**Calculated volume per atom and shear modulus of crystals that contain germanium**

Below you will find 13 crystals that contain germanium, together with their volume per atom and shear modulus. These numbers were calculated using UPET and PET-OMat-S.

| crystal | volume per atom (Å³) | shear modulus (GPa) |
|---|---|---|
| Ge2SiN4 (Cc) | 11.0 | 116.1 |
| Ni3Si2Ge (P2_1/m) | 12.1 | 55.4 |
| Ru4Si3Ge (Pm) | 14.0 | 97.0 |
| Ru2SiGe (Pmn2_1) | 14.3 | 91.1 |
| Ni3PdIr4Si5Ge3 (Pm) | 14.4 | 67.6 |
| Ge3C (P2/m) | 18.1 | 45.0 |
| MnGeS2 (C2/m) | 18.6 | 36.0 |
| HfSi2Ge2C (Imm2) | 18.7 | 31.2 |
| Si14GeSn (P-4m2) | 21.4 | 55.1 |
| Mg6SiGe2 (Immm) | 21.8 | 41.2 |
| Ti3GeO8 (C2) | 24.0 | 19.4 |
| GeSnTeSe (P1) | 29.3 | 14.9 |
| Si2Ge3Sn6Pb (C2) | 30.8 | 26.2 |

The largest volume per atom in this table is that of Si2Ge3Sn6Pb, 30.8 Å³, while the smallest is that of Ge2SiN4, 11.0 Å³. There is a tendency here: the higher the shear modulus, the smaller the volume per atom. It does not hold for every pair. Compare Ru2SiGe with Ni3Si2Ge. Although Ru2SiGe has the higher shear modulus of the two (91.1 GPa and 55.4 GPa), its volume per atom of 14.3 Å³ is larger than the 12.1 Å³ of Ni3Si2Ge. We see this again for Si14GeSn and MnGeS2. Here Si14GeSn has the higher shear modulus, 55.1 GPa compared with 36.0 GPa for MnGeS2. Even so, its volume per atom is larger, at 21.4 Å³ as opposed to 18.6 Å³.

A calculation like this says nothing about whether all of these crystals can be made. Some exist only on paper.